Results for crystals of three elements (formation energy and mean nearest-neighbour distance)

What follows are calculated formation energy and mean nearest-neighbour distance for 7 crystals of three elements. I did the calculations in CP2K at the LDA level. The mean atomic mass is not something I calculated. It follows directly from the formula.

```
crystal,structure,formation energy (eV/atom),mean nearest-neighbour distance (Å),mean atomic mass (u)
InAlN2,R-3m,-0.6916,2.13,42.5
Sc3AlN4,C2/m,-2.1451,2.14,27.2
Al8SbP7,R3m,-0.5486,2.36,34.7
InBSb2,R3m,0.4378,2.41,92.3
Ga4Sb3P,Pmm2,-0.1853,2.49,84.4
ZrSnSe4,I-4,-0.5623,2.52,87.6
GeSnTe4,P-3m1,-0.0468,2.95,117.0
```

Where the mean nearest-neighbour distance is larger, the mean atomic mass is mostly higher as well. An exception I noticed is Sc3AlN4: its mean nearest-neighbour distance of 2.14 Å is above the 2.13 Å of InAlN2, but its mean atomic mass, 27.2 u, is lower than the 42.5 u I get for InAlN2.